Listed below are 10 point defects in crystals that contain caesium together with their gap between filled and empty levels and change in volume per atom, as calculated with PBEsol using VASP 6.6.1.

| crystal | crystal structure | defect | gap between filled and empty levels (eV) | change in volume (%) |
|---|---|---|---|---|
| CsRbMnF6 | F-43m | Sb-doped, cell of 36 atoms | 0.000 | 3.52 |
| Cs2YAgCl6 | Fm-3m | Ba-doped, cell of 40 atoms | 0.000 | 2.85 |
| CsCaF3 | cubic perovskite | Sr-doped, cell of 35 atoms | 6.923 | 2.28 |
| Cs3ZnBr5 | I4/mcm | Ga-doped, cell of 36 atoms | 0.286 | 1.04 |
| CsCuO2 | Cmcm | 12.5% Zn | 0.249 | 0.67 |
| CsReO4 | I4_1/amd | W-doped, cell of 24 atoms | 0.000 | 0.48 |
| Cs2PtF6 | Fm-3m | 4.17% O | 0.000 | 0.14 |
| CsH | rock salt | Rb-doped, cell of 54 atoms | 2.060 | −0.61 |
| Cs2CdSe2O6 | R-3m | Zn-doped, cell of 44 atoms | 3.780 | −1.77 |
| CsRbAgSbCl6 | F-43m | Ge-doped, cell of 40 atoms | 0.000 | −2.54 |

Within this set, the change in volume per atom does not follow the gap between filled and empty levels in any clear way.